Below are band gaps of 7 crystals that contain caesium. They come from PBE calculations run in Elk. Structure relaxation was done separately, with PBEsol. No calculation was needed for the mean atomic mass. The formula gives it.

```
crystal   structure  mean atomic mass (u)  band gap (eV)
Cs2PtH6       Fm-3m                  51.9          3.889
Cs2SnCl6      Fm-3m                  66.4          2.665
CsAu      CsCl type                 164.9          0.882
CsAgF2       P4/mmm                  69.7          1.474
Cs2SnI6       Fm-3m                 127.3          0.000
Cs2SnBr6      Fm-3m                  96.0          1.340
CsTlF2       P4/mmm                  93.8          3.048
```

On the whole, the band gap drops as the mean atomic mass rises. The tendency does not hold for CsAu and Cs2SnI6. CsAu has a higher mean atomic mass (164.9 u vs. 127.3 u). Its band gap is nonetheless larger (0.882 eV vs. 0.000 eV). Band gaps calculated with PBE are usually smaller than measured ones.